This table holds the density and mean nearest-neighbour distance that I calculated for 11 crystals that contain gold. The calculations were done with r2SCAN+rVV10 in the unnamed code. I did not calculate the mean atomic mass. It is taken from the formula of each crystal.

```
crystal      structure  mean atomic mass (u)  density (g/cm³)  mean nearest-neighbour distance (Å)
Cu7Au            Fm-3m                 80.22           10.960                                 2.58
Ni5AuSn6           R-3                100.22            9.420                                 2.54
ScZnAu            Cmcm                102.44            9.597                                 2.73
AuPdSn8           C222                125.31            8.550                                 2.80
AuPd3       Cu3Au type                129.06           13.995                                 2.79
NiAuSn6Bi2          C2                138.59            9.265                                 2.74
AuPdSb          P4/nmm                141.72           11.350                                 2.71
LuScAu2Sn2       P-4m2                141.88           10.260                                 2.81
AgAuSn6Bi2          C2                143.51            9.068                                 2.90
InAu2Pd          I-4m2                153.79           14.858                                 2.89
AgAu3       Cu3Au type                174.69           16.970                                 2.89
```

The largest mean nearest-neighbour distance in the table belongs to AgAuSn6Bi2 (2.90 Å), the smallest to Ni5AuSn6 (2.54 Å). Sorting by mean nearest-neighbour distance shows a tendency: the crystals with a larger mean nearest-neighbour distance mostly have a higher mean atomic mass. This does not hold for AuPdSn8 and AuPdSb. Although AuPdSn8 has the larger mean nearest-neighbour distance (2.80 Å against 2.71 Å), its mean atomic mass of 125.31 u is lower than that of AuPdSb, 141.72 u.